### Vanadium-doped crystals compared by change in volume per atom and maximum atomic spin moment

Using the unnamed code, the change in volume per atom and maximum atomic spin moment of 11 vanadium-doped crystals were calculated with r2SCAN. The results are set out in the table below.

```json
[
  {"crystal": "CdTe", "crystal structure": "wurtzite", "defect": "V-doped, cell of 36 atoms", "change in volume (%)": -0.6, "max. spin moment of an atom (μB)": 2.70},
  {"crystal": "BaSi2", "crystal structure": "Pnma", "defect": "V-doped, cell of 24 atoms", "change in volume (%)": -0.3, "max. spin moment of an atom (μB)": 2.50},
  {"crystal": "Cd2TeSe", "crystal structure": "P-4m2", "defect": "V-doped, cell of 32 atoms", "change in volume (%)": -0.9, "max. spin moment of an atom (μB)": 2.44},
  {"crystal": "CrIr3", "crystal structure": "Cu3Au type", "defect": "V-doped, cell of 32 atoms", "change in volume (%)": 0.0, "max. spin moment of an atom (μB)": 2.43},
  {"crystal": "TaNb2Co3", "crystal structure": "P4/mmm", "defect": "V-doped, cell of 24 atoms", "change in volume (%)": -1.3, "max. spin moment of an atom (μB)": 1.68},
  {"crystal": "In2O3", "crystal structure": "R-3c", "defect": "V-doped, cell of 40 atoms", "change in volume (%)": -1.3, "max. spin moment of an atom (μB)": 1.60},
  {"crystal": "TaIrO4", "crystal structure": "Pmn2_1", "defect": "V-doped, cell of 24 atoms", "change in volume (%)": -1.8, "max. spin moment of an atom (μB)": 1.47},
  {"crystal": "TiZnO3", "crystal structure": "R3c", "defect": "V-doped, cell of 40 atoms", "change in volume (%)": -0.5, "max. spin moment of an atom (μB)": 0.85},
  {"crystal": "ZrO2", "crystal structure": "Pca2_1", "defect": "V-doped, cell of 48 atoms", "change in volume (%)": -0.3, "max. spin moment of an atom (μB)": 0.82},
  {"crystal": "HfSiO4", "crystal structure": "I4_1/amd", "defect": "V-doped, cell of 48 atoms", "change in volume (%)": 1.3, "max. spin moment of an atom (μB)": 0.77},
  {"crystal": "SiGe2Sn3N8", "crystal structure": "Pm", "defect": "V-doped, cell of 42 atoms", "change in volume (%)": -1.0, "max. spin moment of an atom (μB)": 0.75}
]
```

Looking down the column for change in volume per atom, we find the largest value for V-doped HfSiO4 (1.3 %) and the smallest for V-doped TaIrO4 (-1.8 %). There is no obvious connection here between change in volume per atom and maximum atomic spin moment. If we separate the 3 crystals that contain silicon from the rest, we find a mean change in volume per atom of 0.0 % for them and of -0.8 % for the others.